# Results for point defects in crystals that contain rhenium, defect formation energy and density of states near the Fermi level

Calculated here with PBE in VASP 6.6.1: defect formation energy and density of states near the Fermi level of 9 point defects in crystals that contain rhenium, one row per crystal.

| crystal | crystal structure | defect | defect formation energy (eV) | DOS within 0.4 eV of the Fermi level (states/eV per atom) |
|---|---|---|---|---|
| ReMo | R-3m | Re-on-Mo antisite, cell of 32 atoms | -0.80 | 0.96 |
| ZrRe2 | P6_3/mmc | Zr vacancy, cell of 35 atoms | 4.29 | 0.88 |
| Re | P6_3/mmc | Re vacancy (site 2 of 2), cell of 35 atoms | 3.56 | 0.80 |
| NbReSi | P-62m | Re-on-Si antisite (6-fold site), cell of 27 atoms | 2.66 | 0.58 |
| Na2Re2AsP | P4mm | Re vacancy, +3% biaxial strain in the (001) plane, cell of 23 atoms | -0.28 | 0.54 |
| Re2PbO6 | R-3m | O vacancy (site 2 of 3), cell of 26 atoms | 4.71 | 0.46 |
| TaVRe2O8 | Cmmm | Re vacancy, cell of 23 atoms | 1.25 | 0.39 |
| TiReGe | P-62m | Ge-on-Ti antisite, cell of 27 atoms | 3.43 | 0.37 |
| NbReSi4 | C2/m | Nb vacancy, cell of 35 atoms | 3.65 | 0.22 |

At the top of the range sits the O vacancy in Re2PbO6, with a defect formation energy of 4.71 eV. The Re-on-Mo antisite in ReMo is at the bottom with -0.80 eV. For this set, density of states near the Fermi level shows no obvious dependence on defect formation energy. For the defect energies, atoms are exchanged with the pure elements and the defects are neutral.